# A comparison of density and mean nearest-neighbour distance among crystals that contain tin

The following table summarises calculated density and mean nearest-neighbour distance for 8 crystals that contain tin, obtained with PBE in GPAW. The mean atomic mass given in the table is not a calculated result but follows directly from the chemical formula.

```
crystal      structure  mean atomic mass (u)  density (g/cm³)  mean nearest-neighbour distance (Å)
Cs2SnI4Cl2      I4/mmm                 107.0             3.98                                 3.04
Si4Ge3Sn            Pm                  56.1             3.99                                 2.44
Si3Ge5Sn2          R3m                  68.5             4.54                                 2.48
SiGeSn            Pmma                  73.1             4.62                                 2.50
Sr2TiSnO6         C2/m                  43.8             5.62                                 2.10
ZnSnSeC     I2_12_12_1                  68.8             5.74                                 2.23
CaZrIn3Sn3        P4mm                 104.0             6.88                                 3.21
Ag2AuSn           Amm2                 132.9            11.32                                 2.97
```

Sorting the crystals by mean nearest-neighbour distance reveals a general tendency for the mean atomic mass to be higher where the mean nearest-neighbour distance is larger. A counterexample is provided by CaZrIn3Sn3, whose mean nearest-neighbour distance of 3.21 Å is larger than the 2.97 Å of Ag2AuSn, while its mean atomic mass of 104.0 u is lower than that of Ag2AuSn, which is 132.9 u. The two ends of the range in mean nearest-neighbour distance are marked by CaZrIn3Sn3, with 3.21 Å, and by Sr2TiSnO6, with 2.10 Å.